# Defect formation energy, maximum shift of a host atom and outward shift of the neighbours across germanium vacancies

For 16 germanium vacancies, defect formation energy, maximum shift of a host atom and outward shift of the neighbours were calculated with PET-OMat-S using UPET. The results are tabulated below.

```
crystal     crystal structure                                                      defect  defect formation energy (eV)  max. shift of a host atom (Å)  mean outward shift of neighbours (Å)
Si4Ge5Pb                  R3m                  Ge vacancy (site 4 of 5), cell of 29 atoms                         2.598                          2.131                                  -0.6
Si2Ge5Sn                 P3m1        Ge vacancy (next to 3 Si and 1 Sn), cell of 31 atoms                         1.335                          2.234                                  -0.5
Si7Ge7Sn2                  C2                  Ge vacancy (site 1 of 4), cell of 31 atoms                         2.664                          0.437                                  -0.4
SiGe                     Pmm2        Ge vacancy (next to 1 Ge and 3 Si), cell of 31 atoms                         3.270                          0.430                                  -0.3
Ge                    diamond                                Ge vacancy, cell of 31 atoms                         2.427                          0.328                                  -0.3
HfSi3Ge2N8                 C2                                Ge vacancy, cell of 27 atoms                         5.052                          1.203                                  -0.3
Si5Ge5Pb2                P3m1                  Ge vacancy (site 5 of 5), cell of 35 atoms                         2.489                          0.286                                  -0.3
GeC3                    P-4m2                                Ge vacancy, cell of 31 atoms                         5.120                          0.388                                  -0.2
CeMn2Ge2               I4/mmm                                Ge vacancy, cell of 24 atoms                         2.935                          0.105                                  -0.1
Co4Si3Ge                   R3                                Ge vacancy, cell of 31 atoms                         1.277                          0.118                                  -0.1
Ti10Si3Ge3              P-62m                                Ge vacancy, cell of 31 atoms                         3.616                          0.069                                   0.0
HfTa2Ge6                 C222  Ge vacancy (next to 5 Ge, 3 Hf and 2 Ta), cell of 35 atoms                         1.465                          0.187                                   0.0
RhGe                     Pnma                                Ge vacancy, cell of 31 atoms                         2.645                          0.123                                   0.0
GeSn2Te4                 C2/m                                Ge vacancy, cell of 34 atoms                         0.394                          0.244                                   0.0
NiPdSiGe               P2_1/m                                Ge vacancy, cell of 31 atoms                         1.201                          0.078                                   0.0
MgZnGeO4           I2_12_12_1                                Ge vacancy, cell of 27 atoms                        11.158                          0.392                                   0.2
```

The largest maximum shift of a host atom is found for the Ge vacancy in Si2Ge5Sn and the smallest maximum shift of a host atom for the Ge vacancy in Ti10Si3Ge3, at 2.234 Å and 0.069 Å. The maximum shift of a host atom and the outward shift of the neighbours largely run against each other: a larger maximum shift of a host atom usually comes with a smaller outward shift of the neighbours.

Against this tendency, the Ge vacancy in MgZnGeO4 has a larger maximum shift of a host atom than the Ge vacancy in CeMn2Ge2 (0.392 Å against 0.105 Å) and still a larger outward shift of the neighbours (0.2 Å against -0.1 Å). The maximum shift of a host atom of the Ge vacancy in GeC3 (0.388 Å) is close to that of the Ge vacancy in MgZnGeO4 (0.392 Å), yet their outward shift of the neighbours differs clearly, -0.2 Å against 0.2 Å. All defects are neutral. Their energies refer to exchange of atoms with the pure elements.